This table covers 17 films with (100) faces that contain oxygen. For each, the mean nearest-neighbour distance and surface energy were computed with SevenNet-l3i5. SevenNet 0.13.0 was used.

| crystal | crystal structure | film | mean nearest-neighbour distance (Å) | surface energy (J/m²) |
|---|---|---|---|---|
| Pb3O4(100) | Pbam | 13.6 Å | 2.2536 | 0.23 |
| RbO(100) | Immm | 6.2 Å | 2.1627 | 0.38 |
| HfTiO4(100) | Pmn2_1 | 7.8 Å | 1.8552 | 0.47 |
| Al2O3(100) | C2/m | 22.9 Å | 1.8011 | 0.64 |
| BaSrTiO4(100) | I4mm | 3.9 Å | 2.0869 | 0.65 |
| TiO2(100) | P4_2/mnm | 11.5 Å | 1.8858 | 0.66 |
| MgNb2O6(100) | P-42_1m | 4.8 Å | 1.8778 | 0.71 |
| SiGeO4(100) | Pmn2_1 | 5.6 Å | 1.7272 | 0.72 |
| SrTiO3(100) | I4/mcm | 5.5 Å | 1.9759 | 0.77 |
| YTaO4(100) | I-4m2 | 6.0 Å | 1.9846 | 0.81 |
| Mg5ZnO6(100) | C2/m | 19.2 Å | 2.1218 | 0.83 |
| HfO2(100) | P4_2/nmc | 7.2 Å | 2.0228 | 0.94 |
| ThSeO(100) | P4/nmm | 6.0 Å | 2.5265 | 1.00 |
| SiO2(100) | rutile | 19.0 Å | 1.7603 | 1.04 |
| NaNiO2(100) | C2/m | 7.5 Å | 2.0085 | 1.08 |
| IrO2(100) | rutile | 4.5 Å | 1.9694 | 1.55 |
| Mg3Zn2O5(100) | C2/m | 13.0 Å | 2.0320 | 2.15 |

At the top of the range in surface energy stands Mg3Zn2O5(100), with 2.15 J/m². At the bottom stands Pb3O4(100), with 0.23 J/m². In this table, no clear relation is seen between surface energy and mean nearest-neighbour distance. The crystals that contain magnesium number 3. A mean surface energy of 1.23 J/m² is found for them, against 0.78 J/m² for the rest.